# Density of states near the Fermi level and net spin moment per atom across a set of crystals of space group P-3m1

For 10 crystals of space group P-3m1, the density of states near the Fermi level and net spin moment per atom were calculated with PBEsol using FLEUR, and the results are collected in the following table. Structural relaxation had been carried out with PBE before the properties were calculated.

```
crystal   DOS within 0.2 eV of the Fermi level (states/eV per atom)  net moment per atom (μB)
CrWN2                                                          0.68                       0.0
FeNi3Si2                                                       0.58                       0.2
Hf2CrN3                                                        0.33                       0.3
Ni2CuO3                                                        0.47                       0.5
Pr2O3                                                          2.45                       0.8
VMnAs2                                                         0.76                       0.8
TiMnSb2                                                        0.76                       0.9
CoRh                                                           1.37                       0.9
VMnSb2                                                         0.92                       1.1
VMnBi2                                                         0.97                       1.4
```

Among all entries, the largest net spin moment per atom is found for VMnBi2 and the smallest net spin moment per atom for CrWN2, with values of 1.4 μB and 0.0 μB respectively. The density of states near the Fermi level and the net spin moment per atom broadly rise together. Where the density of states near the Fermi level is higher, the net spin moment per atom is usually larger too. Comparing Pr2O3 with VMnSb2 shows a departure from the tendency: Pr2O3 has the higher density of states near the Fermi level (2.45 states/eV per atom versus 0.92 states/eV per atom) but the smaller net spin moment per atom (0.8 μB versus 1.1 μB). CrWN2 and Hf2CrN3 also go against the tendency. Although the density of states near the Fermi level of CrWN2 is higher (0.68 states/eV per atom compared with 0.33 states/eV per atom for Hf2CrN3), its net spin moment per atom of 0.0 μB is smaller than the 0.3 μB found for Hf2CrN3. Separating the table into the 4 crystals that contain manganese and the rest gives mean values of the net spin moment per atom of 1.1 μB and 0.5 μB respectively. For VMnAs2 0.8 μB, VMnSb2 1.1 μB, VMnBi2 1.4 μB, each step down the group of the varying element raises the net spin moment per atom.